# Films that contain oxygen: electron affinity and minimum direct gap

The table covers 15 films that contain oxygen. For each one it lists the electron affinity and minimum direct gap, as calculated in Quantum ESPRESSO with WC. The crystal structures were relaxed beforehand with a different method, r2SCAN.

```
crystal          crystal structure    film  electron affinity (eV)  minimum direct gap (eV)
MoPbO4(001)                 I4_1/a  12.0 Å                   4.388                    2.735
KAlMo2O8(10-10)              P-3m1   9.7 Å                   5.885                    0.669
Bi2SeO2(101)                I4/mmm  11.1 Å                   3.287                    1.479
MgO(001)                 rock salt   6.3 Å                   1.644                    3.585
HfGeO4(10-10)               P6_3mc   5.2 Å                   4.458                    1.197
Li2SiO3(110)                Cmc2_1  14.0 Å                   1.345                    4.466
HfMoN2O2(001)                 C2/m  13.0 Å                   5.810                    1.312
CaMoO4(001)                 I4_1/a   5.7 Å                   3.686                    3.631
HfSiO4(100)                P-42_1m   9.0 Å                   2.651                    4.734
SrZrO3(001)                   Pnma   8.6 Å                   2.258                    3.517
ZnWO4(010)                    P2/c  11.4 Å                   4.192                    3.152
BiPO4(100)                    Cmcm  10.5 Å                   4.148                    3.240
K2HBrO(100)                 P2_1/m  12.6 Å                   1.095                    3.422
Ta2O5(010)                    Cmmm  19.5 Å                   4.650                    2.011
RbBrO3(11-20)                  R3m  12.3 Å                   2.454                    4.151
```

The minimum direct gap runs from 0.669 eV for KAlMo2O8(10-10) up to 4.734 eV for HfSiO4(100). As a rule, the crystals with a larger minimum direct gap have a smaller electron affinity, though the rule is not strict.

HfSiO4(100) and K2HBrO(100) run against this: HfSiO4(100) has the larger minimum direct gap (4.734 eV against 3.422 eV), yet its electron affinity is larger (2.651 eV against 1.095 eV). MgO(001) and CaMoO4(001) have nearly the same minimum direct gap, 3.585 eV and 3.631 eV, but clearly different electron affinities: 1.644 eV and 3.686 eV.